For 8 crystals of space group R-3m that contain fluorine, the table gives the density, band gap and mean nearest-neighbour distance as calculated with PBEsol in Quantum ESPRESSO 7.5.

| crystal | density (g/cm³) | band gap (eV) | mean nearest-neighbour distance (Å) |
|---|---|---|---|
| Ag4AsF | 8.719 | 0.00 | 2.46 |
| Co2PF | 6.926 | 0.00 | 2.21 |
| Ba2NF | 5.676 | 0.92 | 2.78 |
| CdPtF6 | 5.240 | 2.47 | 1.99 |
| BaSnF6 | 5.097 | 4.91 | 2.08 |
| TiOF | 4.653 | 0.00 | 2.08 |
| BaTiF6 | 4.369 | 4.53 | 1.98 |
| KYF4 | 3.608 | 7.23 | 2.29 |

Where the density is higher, the band gap tends to be smaller. Compare Ba2NF and TiOF. The density of Ba2NF is higher, 5.676 g/cm³ against 4.653 g/cm³, but its band gap is larger: 0.92 eV against 0.00 eV.